Calculated shear modulus and band gap of crystals that contain sulfur

Calculations with r2SCAN in the unnamed code supply the shear modulus and band gap of 6 crystals that contain sulfur, and these values make up the table below.

```
crystal,shear modulus (GPa),band gap (eV)
Cd5PbS6 (C2/m),34,0.841
ZnAg2SnS4 (I-42m),18,0.671
SnPb2S3 (P-3m1),33,0.293
ThS (rock salt),40,0.000
Ge3Se2S (Immm),47,0.000
Lu4SeS3 (Pm-3m),43,0.000
```

On the whole, crystals with a higher shear modulus have a smaller band gap. One exception is Cd5PbS6. Its shear modulus of 34 GPa exceeds the 18 GPa of ZnAg2SnS4, while its band gap, at 0.841 eV, is larger than that of ZnAg2SnS4, at 0.671 eV.